# Computed electron affinity and ionisation energy of sheets that contain germanium

The values of electron affinity and ionisation energy shown here for 14 sheets that contain germanium come from HSEsol calculations carried out in VASP. For the structures, we used geometries relaxed with PBE.

\begin{tabular}{lrr}
\hline
crystal & electron affinity (eV) & ionisation energy (eV) \\
\hline
GeSnF8 & 6.245 & 12.5 \\
GeSnS4 & 5.447 & 7.2 \\
GeSnSe2S2 & 5.600 & 6.5 \\
Sc2Ge2S5 & 4.941 & 6.4 \\
GeSnO2 & 2.322 & 6.1 \\
Ge2Sb2S5 & 4.923 & 5.9 \\
Sc2GeTe4 & 4.266 & 5.8 \\
GeSnBrN & 4.421 & 5.7 \\
Ge2BrN & 4.186 & 5.7 \\
GeBi2Te4 & 4.319 & 5.6 \\
GeSb2Te4 & 4.255 & 5.3 \\
Ge2SeS & 3.170 & 5.0 \\
GeSe & 3.266 & 4.8 \\
Ge4Te3Se & 3.378 & 4.6 \\
\hline
\end{tabular}

Of all the entries, GeSnF8 comes out with the highest ionisation energy (12.5 eV) and Ge4Te3Se with the lowest ionisation energy (4.6 eV). There is a general tendency here: where the ionisation energy is higher, the electron affinity is usually larger as well. Comparing GeSnO2 and GeBi2Te4 shows an exception. The ionisation energy is higher for GeSnO2 (6.1 eV) than for GeBi2Te4 (5.6 eV). The electron affinity, however, is smaller for GeSnO2 (2.322 eV) than for GeBi2Te4 (4.319 eV). Averaged over the 5 entries that contain tin, the ionisation energy comes to 7.6 eV, against 5.5 eV for the remaining crystals.